Maximum atomic spin moment, degree of spin polarisation near the Fermi level and density of states near the Fermi level of crystals that contain manganese

The table below lists the maximum atomic spin moment, degree of spin polarisation near the Fermi level and density of states near the Fermi level of 14 crystals that contain manganese, calculated with SCAN in VASP. The crystal structures used here had been relaxed beforehand with r2SCAN. The column of mean atomic masses is derived from the formulas and is independent of the calculations.

```
crystal              max. spin moment of an atom (μB)  degree of spin polarisation (%)  DOS within 0.2 eV of the Fermi level (states/eV per atom)  mean atomic mass (u)
MnFeBi (P-62m)                                  3.912                               27                                                       0.67                 106.6
MnCoPdPt (Pmmm)                                 4.019                               25                                                       0.52                 103.8
Mn2AlGaPb2 (P4mm)                               3.736                               35                                                       0.44                 103.5
MnFeSb (P-62m)                                  3.680                               17                                                       0.68                  77.5
MnCu2Sn (Cmcm)                                  3.921                               35                                                       0.40                  75.2
Mn2AlGaSn2 (P4mm)                               3.474                               35                                                       0.50                  74.0
Mn2AlGaIn2 (P4mm)                               3.562                               26                                                       0.43                  72.7
LuMn2Si2 (I4/mmm)                               2.418                               31                                                       0.54                  68.2
ZrMn2 (cubic Laves)                             2.021                               18                                                       1.22                  67.0
MnFeAs (P-62m)                                  3.515                               63                                                       0.30                  61.9
MnCo2Ge (Heusler)                               3.218                               79                                                       0.33                  61.4
MnFeP (P-62m)                                   3.248                               12                                                       0.29                  47.3
Mn4Al5Co (P4/mmm)                               2.798                               37                                                       0.44                  41.4
CaMnO2 (P4/mmm)                                 3.472                                9                                                       0.20                  31.8
```

As a rule, though with exceptions, a crystal whose maximum atomic spin moment is larger also has a higher mean atomic mass. Not every pair follows it, however. For CaMnO2 the maximum atomic spin moment is 3.472 μB and for ZrMn2 it is 2.021 μB, so CaMnO2 has the larger maximum atomic spin moment, but its mean atomic mass of 31.8 u is lower than the 67.0 u found for ZrMn2. A near match in maximum atomic spin moment (3.515 μB for MnFeAs, 3.472 μB for CaMnO2) does not carry over to the mean atomic mass, which is 61.9 u for MnFeAs and 31.8 u for CaMnO2.

Calculations of this kind do not show whether all of these crystals can actually be made, and some of them exist only on paper.